# Worked example: work function and density of states near the Fermi level of films with (110) faces

The work function and density of states near the Fermi level of 11 films with (110) faces were calculated with PBE. The program was GPAW 26.7.0. The results are in the table. All structures were first relaxed. This was done with PBEsol.

```
crystal          crystal structure                     film  work function (eV)  DOS within 0.2 eV of the Fermi level (states/eV per atom)
ScNbGa2(110)                P4/mmm                    6.1 Å                 3.8                                                      0.928
Ni(110)                          –   7 Å, Ni at the surface                 4.5                                                      1.669
PbBi(110)                   P4/mmm                    7.3 Å                 3.8                                                      0.560
Co(110)                        fcc                    8.6 Å                 4.5                                                      1.100
LaMg2Ag4Pb(110)                  –  10 Å, Pb at the surface                 3.7                                                      0.322
HfRu(110)                CsCl type                    6.8 Å                 4.4                                                      0.619
MoAs(110)                   I4_1md                    4.7 Å                 4.8                                                      0.788
HfTiC2(110)                 P4/mmm                    4.5 Å                 3.5                                                      0.132
Ti2AlMo(110)               Heusler                    4.4 Å                 4.2                                                      1.569
Ti2NbN3(110)                I4/mmm                    8.6 Å                 2.9                                                      0.486
LiIn(110)                        –  10 Å, Li at the surface                 3.3                                                      0.416
```

As a rule, the work function is larger in the crystals whose density of states near the Fermi level is higher. The rule is not strict. The trend fails for Ti2AlMo(110) and MoAs(110). Their density of states near the Fermi level values are 1.569 states/eV per atom and 0.788 states/eV per atom. Their work function values are 4.2 eV and 4.8 eV. The work function of Ti2AlMo(110) is smaller, although its density of states near the Fermi level is higher. Take the 3 crystals that contain titanium. Their work function is 3.5 eV on average. The remaining crystals average 4.1 eV.